For 13 crystals that contain phosphorus, the table gives minimum direct gap and static permittivity. The values come from r2SCAN+D3(BJ)-ATM calculations that I run in the unnamed plane-wave code.

| crystal | structure | minimum direct gap (eV) | static relative permittivity |
|---|---|---|---|
| AlP | zinc blende | 4.0 | 9.4 |
| BP | zinc blende | 3.6 | 8.8 |
| AlP | wurtzite | 2.9 | 9.5 |
| Al3AsP2 | P3m1 | 2.9 | 9.7 |
| GaP | zinc blende | 2.5 | 11.3 |
| GaAlP2 | P3m1 | 2.1 | 10.4 |
| Ca2PH3O6 | P-62m | 2.0 | 11.5 |
| Ga3AsP2 | Imm2 | 1.9 | 11.9 |
| Al3AsP2 | Imm2 | 1.9 | 9.7 |
| GaP | wurtzite | 1.8 | 11.0 |
| Al2AsP | Pmn2_1 | 1.7 | 9.8 |
| AlGa2As2P | P3m1 | 1.5 | 11.6 |
| MgCdSn2P4 | I-4 | 1.4 | 11.7 |

- MgCdSn2P4 has the smallest minimum direct gap, 1.4 eV, and AlP (zinc blende) the largest, 4.0 eV.
- The minimum direct gap and the static permittivity mostly run against each other. A larger minimum direct gap usually comes with a lower static permittivity.
- Against this tendency, Ca2PH3O6 has a larger minimum direct gap than Al2AsP (2.0 eV against 1.7 eV) and yet a higher static permittivity (11.5 against 9.8).
- I find the same kind of exception when I compare GaP (zinc blende) with Al3AsP2 (Imm2). With 2.5 eV against 1.9 eV, GaP (zinc blende) has the larger minimum direct gap, and still its static permittivity is higher: 11.3, where Al3AsP2 (Imm2) gives 9.7.
- With one element going down a group (BP 3.6 eV, AlP (zinc blende) 4.0 eV, GaP (zinc blende) 2.5 eV), the minimum direct gap changes direction along the way.